For 7 crystals of space group P6_3mc, VASP calculations at the r2SCAN+rVV10 level give the band gaps shown below. Structural relaxation used a different method, PBE+D3(BJ). The mean atomic mass is derived from the formula alone.

| crystal | band gap (eV) | mean atomic mass (u) |
|---|---|---|
| MoN | 0.00 | 55 |
| VPBr | 0.00 | 54 |
| GaTlTeSe | 0.00 | 120 |
| MoTeS | 0.44 | 85 |
| WTeS | 0.59 | 114 |
| SnS2 | 1.34 | 61 |
| PtO2 | 1.58 | 76 |

In this table, mean atomic mass and band gap show no clear relation.